The table below lists the Debye temperature, maximum zone-centre phonon frequency without LO shift and minimum optical phonon frequency of 17 crystals of space group Cmcm. All values were calculated with MACE-MPA-0 in MACE.

| crystal | elastic Debye temperature (K) | max. phonon at Γ, no LO shift (cm⁻¹) | min. optical phonon at Γ (cm⁻¹) |
|---|---|---|---|
| Ta2NbC3 | 610.55 | 609.8 | 112.8 |
| MgZr2O5 | 490.31 | 648.6 | 71.1 |
| MgVO3 | 472.22 | 939.3 | 98.9 |
| Mo3B | 441.67 | 450.9 | 91.1 |
| GdYCuO4 | 420.24 | 562.7 | -133.2 |
| WSiSn | 390.11 | 288.6 | 95.7 |
| AlNiRu | 384.22 | 336.7 | 78.3 |
| CoCu3 | 363.97 | 239.9 | 109.7 |
| YMgGe | 359.57 | 272.8 | 86.9 |
| CaCoSO | 352.28 | 337.5 | -108.4 |
| AlPtRu | 313.94 | 277.7 | 54.3 |
| ZrSn2 | 311.49 | 193.7 | 73.7 |
| BaCdSO | 219.43 | 529.6 | -49.6 |
| VCdO3 | 216.42 | 865.1 | 61.2 |
| YTlGe | 169.16 | 136.2 | 31.4 |
| ThAu | 120.53 | 100.5 | 48.0 |
| CsBaI3 | 95.13 | 102.7 | 20.5 |

Among these crystals, Ta2NbC3 reaches the highest Debye temperature. The crystal with the lowest Debye temperature is CsBaI3. On the whole, the crystals with the higher Debye temperature are also those with the higher maximum zone-centre phonon frequency without LO shift. One exception is WSiSn. Its Debye temperature of 390.11 K exceeds the 216.42 K of VCdO3, but its maximum zone-centre phonon frequency without LO shift (288.6 cm⁻¹) is lower than that of VCdO3 (865.1 cm⁻¹). Some frequencies in the table are given as negative values. These values represent imaginary frequencies. They show that the structure is not stable in its present form. Such calculations cannot establish that all of these crystals can be made. Some of them have only been described on paper.